### Computed volume per atom, density and band gap for a set of crystals that contain barium

Each row of the table is one of 11 crystals that contain barium, with its volume per atom, density and band gap as obtained from LDA calculations in VASP.

```
crystal                    volume per atom (Å³)  density (g/cm³)  band gap (eV)
Ba2LaAl3O9 (P-3m1)                        11.22            6.297           0.00
BaNaTa2O6 (P4/mmm)                        12.71            8.079           0.00
BaCaVO4 (I4mm)                            12.96            5.349           0.00
BaCaH4 (P-6m2)                            13.50            3.719           0.22
Ba2NbBiO6 (Fm-3m)                         15.44            7.234           2.04
Ba6Na2TaBiO12 (R-3)                       16.37            6.696           2.27
BaCuH3 (cubic perovskite)                 11.13            6.086           0.00
BaTaNb2O6 (Cm)                            12.68            7.857           0.00
BaSr5O6 (P-62m)                           16.61            5.594           2.75
Ba2TiO4 (I4/mmm)                          14.55            6.303           1.69
BaSrTi2O6 (R3m)                           11.97            5.778           1.87
```

Looking at the volume per atom column, BaSr5O6 comes out on top with 16.61 Å³ and BaCuH3 at the bottom with 11.13 Å³. The volume per atom mostly follows the band gap, so that a larger band gap tends to come with a larger volume per atom. This does not hold for BaSrTi2O6 and BaCaVO4. Although BaSrTi2O6 has the larger band gap of the two (1.87 eV against 0.00 eV), its volume per atom is smaller, at 11.97 Å³ against 12.96 Å³.